Results for crystals that contain vanadium: maximum atomic spin moments

Listed here are maximum atomic spin moments for 13 crystals that contain vanadium. They were obtained from calculations with VASP 6.6.1 at the LAK level. All calculations used geometries relaxed beforehand with PBEsol. The column of mean atomic mass is included for reference and is determined by composition alone.

| crystal | structure | mean atomic mass (u) | max. spin moment of an atom (μB) |
|---|---|---|---|
| HfVO4 | Pmn2_1 | 48.90 | 1.009 |
| HfV3O8 | P2/m | 38.28 | 1.299 |
| Sr2VSnS6 | P-3m1 | 53.73 | 1.086 |
| VNiSiGe | Pmn2_1 | 52.59 | 0.994 |
| HfVO4 | Cmmm | 48.90 | 1.024 |
| HfVSe4 | Pc | 90.89 | 1.737 |
| TiVO4 | P-42_1m | 27.13 | 1.035 |
| HfVO4 | P2_1/c | 48.90 | 1.024 |
| V2O3 | R-3c | 29.98 | 1.586 |
| Cs2VPbBr6 | Fm-3m | 100.34 | 2.640 |
| HfVO4 | R-3m | 48.90 | 1.141 |
| VAlO3 | R-3 | 25.18 | 1.848 |
| HfTi2VO8 | Cmm2 | 37.76 | 0.970 |

In this table the maximum atomic spin moment is largest for Cs2VPbBr6 and smallest for HfTi2VO8, with values of 2.640 μB and 0.970 μB. No clear relation between the mean atomic mass and the maximum atomic spin moment is apparent in this table.